## Table of Young's modulus and longitudinal speed of sound: crystals of 5 elements

For 15 crystals of 5 elements, the Young's modulus and longitudinal speed of sound were calculated with PET-OMAD-S using UPET, and the table gives the results.

\begin{tabular}{lrrr}
\hline
crystal & structure & Young's modulus (GPa) & longitudinal speed of sound (km/s) \\
\hline
TiSn3TeSe3S4 & Cm & 51 & 3.5 \\
LiIn2BiSeS & Imm2 & 31 & 3.0 \\
TiSn3Te3SeS4 & Cm & 42 & 3.2 \\
Cd2Pb2TeSe2S & Pm & 39 & 2.9 \\
AgAuHgSiTe4 & I-4 & 39 & 3.1 \\
Sc2AlGaB2N6 & Cm & 195 & 8.2 \\
Al3Ga2InAs3P3 & P1 & 93 & 5.4 \\
Al2Ga2InSb4As & C2 & 66 & 4.1 \\
Al3Ga3SbAs3P2 & Cm & 96 & 5.3 \\
Ba2AlGaSi2H2 & Cm & 88 & 4.7 \\
Al2In2SbAs2P & C2 & 74 & 4.6 \\
Zn2SnPbSb2As2 & P1 & 51 & 3.4 \\
AlGaIn2As3P & Cm & 78 & 4.6 \\
AlGaInB5N8 & Pm & 278 & 8.9 \\
Mg2ZnCdHg2Te6 & Pmn2\_1 & 34 & 3.1 \\
\hline
\end{tabular}

Of all entries, AlGaInB5N8 reaches the highest longitudinal speed of sound (8.9 km/s) and Cd2Pb2TeSe2S the lowest (2.9 km/s). Crystals with a higher Young's modulus mostly have a higher longitudinal speed of sound as well. The tendency fails for Cd2Pb2TeSe2S and Mg2ZnCdHg2Te6. Although Cd2Pb2TeSe2S has the higher Young's modulus, 39 GPa against 34 GPa, its longitudinal speed of sound of 2.9 km/s is lower than the 3.1 km/s of Mg2ZnCdHg2Te6.